I used the unnamed code with PBEsol to calculate the density, volume per atom and formation energy of 10 crystals of two elements, and the table lists the results. The mean atomic mass is fixed by the formula of each crystal and is therefore not a calculated result.

```json
[
  {"crystal": "TiO2 (Pbca)", "density (g/cm³)": 4.16, "volume per atom (Å³)": 10.6, "formation energy (eV/atom)": -3.13, "mean atomic mass (u)": 27},
  {"crystal": "Al7In (P4/mmm)", "density (g/cm³)": 3.63, "volume per atom (Å³)": 17.4, "formation energy (eV/atom)": 0.07, "mean atomic mass (u)": 38},
  {"crystal": "NbO2 (Pbca)", "density (g/cm³)": 6.52, "volume per atom (Å³)": 10.6, "formation energy (eV/atom)": -2.58, "mean atomic mass (u)": 42},
  {"crystal": "Ni3C (R-3c)", "density (g/cm³)": 8.24, "volume per atom (Å³)": 9.5, "formation energy (eV/atom)": 0.01, "mean atomic mass (u)": 47},
  {"crystal": "Al2Pt (I4/mmm)", "density (g/cm³)": 9.23, "volume per atom (Å³)": 14.9, "formation energy (eV/atom)": -0.72, "mean atomic mass (u)": 83},
  {"crystal": "HfNi3 (R-3m)", "density (g/cm³)": 11.84, "volume per atom (Å³)": 12.4, "formation energy (eV/atom)": -0.54, "mean atomic mass (u)": 89},
  {"crystal": "GaSn (wurtzite)", "density (g/cm³)": 5.65, "volume per atom (Å³)": 27.7, "formation energy (eV/atom)": 0.16, "mean atomic mass (u)": 94},
  {"crystal": "CdTe (P3_121)", "density (g/cm³)": 6.58, "volume per atom (Å³)": 30.3, "formation energy (eV/atom)": -0.30, "mean atomic mass (u)": 120},
  {"crystal": "Ta2V (I4/mmm)", "density (g/cm³)": 14.16, "volume per atom (Å³)": 16.1, "formation energy (eV/atom)": 0.03, "mean atomic mass (u)": 138},
  {"crystal": "IrRu (R-3m)", "density (g/cm³)": 17.79, "volume per atom (Å³)": 13.7, "formation energy (eV/atom)": -0.01, "mean atomic mass (u)": 147}
]
```

At 17.79 g/cm³, the density of IrRu is the highest in the set. The lowest density belongs to Al7In, with 3.63 g/cm³. As a tendency, the mean atomic mass and the density rise together: the crystals whose mean atomic mass is higher are mostly those whose density is higher. GaSn does not fit this tendency: its mean atomic mass is higher than that of Ni3C (94 u against 47 u), yet its density is lower (5.65 g/cm³ against 8.24 g/cm³). GaSn is the less dense of the two even though its atoms are heavier. The reason is that they take up more room, with a volume per atom of 27.7 Å³ against 9.5 Å³ for Ni3C.